The surface energy and mean nearest-neighbour distance of 15 films with (11-20) faces were calculated with LAMMPS at the rigid-ion Morse level and are collected in the table.

| crystal | crystal structure | film | surface energy (J/m²) | mean nearest-neighbour distance (Å) |
|---|---|---|---|---|
| Sc2O3(11-20) | R3m | 5.1 Å | 1.3 | 2.03 |
| MgSnO3(11-20) | R-3 | 10.6 Å | 1.9 | 1.99 |
| ZnSiO3(11-20) | R3m | 6.3 Å | 0.3 | 1.73 |
| MgZnO2(11-20) | R-3m | 5.9 Å | 2.0 | 2.01 |
| BaSrO2(11-20) | P-6m2 | 3.6 Å | 1.0 | 2.43 |
| Al2O3(11-20) | R3m | 4.5 Å | 2.4 | 1.73 |
| MgNiO2(11-20) | R-3m | 7.5 Å | 2.0 | 2.04 |
| AlCuO2(11-20) | P6_3/mmc | 5.7 Å | 1.3 | 1.79 |
| MgZn2O3(11-20) | P3m1 | 9.7 Å | 1.3 | 1.93 |
| MgGeO3(11-20) | R-3 | 5.0 Å | 1.8 | 1.82 |
| MgO(11-20) | P6_3/mmc | 5.3 Å | 1.2 | 2.00 |
| LiAlO2(11-20) | R-3m | 9.8 Å | 2.7 | 1.88 |
| Mg2ZnO3(11-20) | P-3m1 | 6.0 Å | 2.0 | 2.02 |
| MgTiO3(11-20) | R-3 | 10.1 Å | 1.8 | 1.89 |
| CuScO2(11-20) | P6_3/mmc | 8.1 Å | 1.2 | 1.91 |

The values give no clear sign that mean nearest-neighbour distance and surface energy are connected in this set. The 3 crystals that contain aluminium have a mean surface energy of 2.1 J/m², against 1.5 J/m² for the rest. Of these crystals, LiAlO2(11-20) has the highest surface energy, at 2.7 J/m², whilst ZnSiO3(11-20) has the lowest surface energy, at 0.3 J/m².